A comparison of density and formation energy for crystals of space group Pnma

The table below lists the density and formation energy of 13 crystals of space group Pnma, all of which were calculated with PBE in SIESTA.

| crystal | density (g/cm³) | formation energy (eV/atom) |
|---|---|---|
| ScGaO3 | 5.2 | -2.670 |
| TiB | 4.6 | -0.866 |
| Pd2Si | 9.1 | -0.681 |
| IrSi | 12.6 | -0.670 |
| Pt2Si | 15.4 | -0.628 |
| Ni2Si | 7.3 | -0.562 |
| LiHgTe | 7.7 | -0.495 |
| PdGe | 8.8 | -0.414 |
| NiGe | 7.9 | -0.257 |
| YCu | 5.9 | -0.237 |
| MnAs | 6.8 | -0.226 |
| NbGe2 | 7.5 | -0.221 |
| CoGe | 8.1 | -0.121 |

At 15.4 g/cm³, the density of Pt2Si is the highest in the table, whereas TiB has the lowest density, with 4.6 g/cm³. The density does not follow the formation energy in any obvious pattern across this set of crystals.